# Calculated formation energy and mean nearest-neighbour distance of crystals of space group Pmmm

We calculated the formation energy and mean nearest-neighbour distance of 10 crystals of space group Pmmm using r2SCAN as implemented in VASP. The table below collects the values.

| crystal | formation energy (eV/atom) | mean nearest-neighbour distance (Å) |
|---|---|---|
| Ge4SeS3 | -0.137 | 2.70 |
| Co2NiRuSi8 | -0.384 | 2.31 |
| Ti3TaSi2Ge2 | -0.396 | 2.60 |
| Ti3VSi2Ge2 | -0.406 | 2.58 |
| Ti3NbSi2Ge2 | -0.444 | 2.60 |
| Zr2SiGe | -0.602 | 2.74 |
| Ru3WO8 | -1.444 | 1.95 |
| SnSiO4 | -2.149 | 1.87 |
| Si3GeO8 | -2.626 | 1.78 |
| HfSi2GeO8 | -2.689 | 1.84 |

The formation energy ranged from -2.689 eV/atom for HfSi2GeO8 to -0.137 eV/atom for Ge4SeS3. Where the mean nearest-neighbour distance was larger, the formation energy was usually higher too. A counterexample came from Zr2SiGe and Co2NiRuSi8: with 2.74 Å the mean nearest-neighbour distance of Zr2SiGe was larger than the 2.31 Å of Co2NiRuSi8, but its formation energy of -0.602 eV/atom was lower than -0.384 eV/atom. The 4 crystals that contain oxygen had a mean formation energy of -2.227 eV/atom, the rest one of -0.395 eV/atom. The series Ti3VSi2Ge2 -0.406 eV/atom, Ti3NbSi2Ge2 -0.444 eV/atom, Ti3TaSi2Ge2 -0.396 eV/atom replaced one element by the next one down its group, but the formation energy did not change in one direction only.